Here you find 7 crystals of space group P6_3/m. For each of them, the maximum zone-centre phonon frequency without LO shift and Young's modulus were calculated with PBEsol in the unnamed plane-wave code, and the table shows the results.

| crystal | max. phonon at Γ, no LO shift (cm⁻¹) | Young's modulus (GPa) |
|---|---|---|
| Ge3N4 | 890.1 | 209.32 |
| BaMo3Te3 | 259.1 | 81.55 |
| Si3N4 | 1040.2 | 304.31 |
| Ti4Al3 | 353.2 | 170.11 |
| Sn3N4 | 760.7 | 86.27 |
| Sn3P4 | 373.0 | 33.98 |
| Si3As3N | 832.2 | 84.12 |

Crystals with a higher Young's modulus tend to have a higher maximum zone-centre phonon frequency without LO shift as well. One exception is Ti4Al3, whose Young's modulus of 170.11 GPa is higher than the 84.12 GPa of Si3As3N, whilst its maximum zone-centre phonon frequency without LO shift, 353.2 cm⁻¹, is lower than 832.2 cm⁻¹. If you split the table into the 4 crystals that contain nitrogen and the rest, the mean maximum zone-centre phonon frequency without LO shift is 880.8 cm⁻¹ for the first group and 328.4 cm⁻¹ for the second. Look at the series Si3N4 1040.2 cm⁻¹, Ge3N4 890.1 cm⁻¹, Sn3N4 760.7 cm⁻¹. One element goes down its group from left to right, and the maximum zone-centre phonon frequency without LO shift decreases every time.